## Computed density of states near the Fermi level and Fermi velocity across crystals that contain niobium

Below are 11 crystals that contain niobium with their density of states near the Fermi level and Fermi velocity. All values were calculated with PBE using ABINIT.

| crystal | DOS within 0.2 eV of the Fermi level (states/eV per atom) | mean Fermi velocity (×10⁵ m/s) |
|---|---|---|
| YNb (CsCl type) | 1.940 | 3.67 |
| TaNbCN (Cm) | 0.526 | 3.34 |
| NbN (wurtzite) | 0.300 | 3.25 |
| TaNb2 (Fmmm) | 1.460 | 4.63 |
| NbWMo2 (P2/m) | 0.469 | 7.18 |
| NbVC (P3m1) | 0.566 | 2.34 |
| NbP (NiAs type) | 0.666 | 3.54 |
| Nb2PC (P3m1) | 0.627 | 3.67 |
| Nb2CN (P3m1) | 0.703 | 3.29 |
| TiNb (CsCl type) | 2.041 | 3.76 |
| NbC (zinc blende) | 0.503 | 5.28 |

The highest density of states near the Fermi level belongs to TiNb and the lowest density of states near the Fermi level to NbN. The data show no evident relation between the density of states near the Fermi level and the Fermi velocity. Averaged over the 5 crystals that contain carbon, the density of states near the Fermi level is 0.585 states/eV per atom. The remaining crystals average 1.146 states/eV per atom.